Crystals of two elements compared by densities of states near the Fermi level

This table covers 9 crystals of two elements. Its columns hold the densities of states near the Fermi level, which we obtain from PBE calculations in SIESTA. PBEsol supplies the relaxed structures on which these calculations rest. Unlike the other columns, the mean atomic mass is not a calculated result but follows from the formula.

| crystal | structure | mean atomic mass (u) | DOS within 0.2 eV of the Fermi level (states/eV per atom) |
|---|---|---|---|
| GeSn | R3m | 96 | 0.149 |
| Ag2Pd | C2/m | 107 | 0.298 |
| Al3Ag | C2/m | 47 | 0.320 |
| Mg4N | Pm-3m | 22 | 0.368 |
| VO2 | P4_2/mnm | 28 | 0.467 |
| VO2 | rutile | 28 | 0.473 |
| ZrHf | Cm | 135 | 0.885 |
| Ti3W5 | R32 | 133 | 1.083 |
| FePd | CsCl type | 81 | 1.421 |

In this table, the mean atomic mass and the density of states near the Fermi level show no clear relation.